## Crystals that contain manganese: volume per atom and net spin moment per atom

Listed are 9 crystals that contain manganese together with their volume per atom and net spin moment per atom. The values were calculated in VASP 6.6.1 with rev-vdW-DF2. The mean atomic mass in the table is not a result of the calculations but follows directly from the chemical formula.

```
crystal,mean atomic mass (u),volume per atom (Å³),net moment per atom (μB)
MnO2 (Pnnm),28.98,9.208,0.00
CaMnCo10 (P6/mmm),57.03,12.826,1.65
Mn2SbP2 (P6_3/mmc),58.72,15.572,0.79
Mn2As2CO2 (C2/m),43.39,16.220,0.00
MnBeAsCl (Cm),43.58,17.895,0.00
MnNiAs2S6 (C2),45.58,18.649,0.11
MnGe3Se3S (Pm),67.73,21.418,0.62
MnTe2 (P6_3/mmc),103.38,25.048,0.85
MnBr2 (rutile),71.58,26.626,1.67
```

A mean net spin moment per atom of 0.04 μB is found for the 3 entries that contain arsenic, compared with 0.93 μB for the rest of the table. Crystals with a larger net spin moment per atom tend, on the whole, to have a higher mean atomic mass as well. One departure from this pattern concerns CaMnCo10 and MnGe3Se3S. The net spin moment per atom of CaMnCo10 is larger (1.65 μB against 0.62 μB), while its mean atomic mass is lower (57.03 u against 67.73 u). Such calculations leave open whether all of these crystals are accessible in practice. Some of them exist only as theoretical structures.